**Distance to the site's neighbours, change in volume per atom and maximum atomic spin moment for point defects in crystals that contain sulfur: calculated values**

Here we have 10 point defects in crystals that contain sulfur. Their distance to the site's neighbours, change in volume per atom and maximum atomic spin moment were computed with PBEsol, using GPAW 26.7.0.

```
crystal  crystal structure                      defect  mean distance to neighbours (Å)  change in volume (%)  max. spin moment of an atom (μB)
Ga2CdS4                I-4  Sb-doped, cell of 35 atoms                             2.68                  2.57                             0.222
CsLaS2                R-3m  As-doped, cell of 28 atoms                             3.03                  1.04                             0.243
K6ZnS4              P6_3mc                    6.25% As                             2.47                  1.16                             0.258
AlInS3                 R3c  Ti-doped, cell of 30 atoms                             2.46                 -1.31                             0.598
ZnCo2S4             spinel  Mn-doped, cell of 28 atoms                             2.29                  0.83                             2.031
ZnS            zinc blende                      25% Co                             2.25                 -2.55                             2.128
MnS2                 Fd-3m                      25% Cr                             2.33                 -0.96                             2.679
LiHS                Pmc2_1                      25% Mn                             2.38                 -5.94                             3.552
MnS                   R-3m  Fe-doped, cell of 28 atoms                             2.46                 -1.21                             3.925
MnCdS2                 R3m                      25% In                             2.57                  1.52                             4.031
```

- The change in volume per atom and the distance to the site's neighbours tend to go up together: where the change in volume per atom is larger, the distance to the site's neighbours is mostly larger as well.
- The tendency does not hold for Mn-doped ZnCo2S4 compared with Ti-doped AlInS3. Although the change in volume per atom of Mn-doped ZnCo2S4 is larger, at 0.83 % against -1.31 %, its distance to the site's neighbours of 2.29 Å is smaller than the 2.46 Å of Ti-doped AlInS3.
- For the change in volume per atom, the extremes are Sb-doped Ga2CdS4 (2.57 %) and LiHS with 25% Mn (-5.94 %).